## Computed formation energy, mean nearest-neighbour distance, band gap and density for crystals that contain lithium

The formation energy, mean nearest-neighbour distance, band gap and density given here for 7 crystals that contain lithium are results of PBE calculations run in VASP 6.6.1.

| crystal | structure | formation energy (eV/atom) | mean nearest-neighbour distance (Å) | band gap (eV) | density (g/cm³) |
|---|---|---|---|---|---|
| LiNO2 | Imm2 | −0.9054 | 1.5205 | 2.1 | 2.05 |
| Li4GeS3O | Cmc2_1 | −1.2346 | 2.0645 | 1.9 | 2.38 |
| Li8S3O | Pm-3m | −1.4041 | 2.2622 | 3.0 | 1.72 |
| KLiZrN2 | P-4m2 | −0.8821 | 2.2634 | 2.0 | 3.07 |
| LiZrNbCo | Pmm2 | 0.1629 | 2.5995 | 0.0 | 6.55 |
| Li3Sc2AlAs3I3 | P31m | −0.9282 | 2.6582 | 1.1 | 4.10 |
| SrLi3AlTe4 | P-43m | −0.7950 | 2.7912 | 1.4 | 3.74 |

As a tendency, the density increases with the formation energy. KLiZrN2 has a higher formation energy than Li3Sc2AlAs3I3, −0.8821 eV/atom against −0.9282 eV/atom. Its density is nevertheless lower, 3.07 g/cm³ against 4.10 g/cm³.

PBE usually gives volumes slightly larger than measured ones. The calculated densities are therefore slightly too low.